**Table of density of states near the Fermi level and formation energy for crystals of two elements**

In the following table you will find 11 crystals of two elements together with their density of states near the Fermi level and formation energy. All of these numbers were calculated with PBEsol in GPAW 26.7.0.

| crystal | DOS within 0.2 eV of the Fermi level (states/eV per atom) | formation energy (eV/atom) |
|---|---|---|
| Co2Rh (I4/mcm) | 1.215 | 0.4520 |
| Ni3Pb2 (R-3m) | 0.712 | 0.0583 |
| AlW (P3m1) | 0.694 | 0.1434 |
| ReSi (P2_13) | 0.649 | −0.3440 |
| TiW2 (cubic Laves) | 0.438 | 0.0475 |
| Mg3Cd (Cu3Au type) | 0.406 | −0.0677 |
| TaP4 (C2/c) | 0.368 | −0.3848 |
| Mg5Cd3 (Pmm2) | 0.332 | −0.0630 |
| Ag7Pd (Pmm2) | 0.295 | −0.0143 |
| InS (CsCl type) | 0.240 | −0.2249 |
| ScAs (rock salt) | 0.139 | −1.4187 |

Crystals with a higher formation energy mostly have a higher density of states near the Fermi level as well. The tendency does not hold for Ag7Pd and ReSi. The formation energy of Ag7Pd is −0.0143 eV/atom and that of ReSi is −0.3440 eV/atom, but the density of states near the Fermi level of Ag7Pd, 0.295 states/eV per atom, is lower than the 0.649 states/eV per atom of ReSi.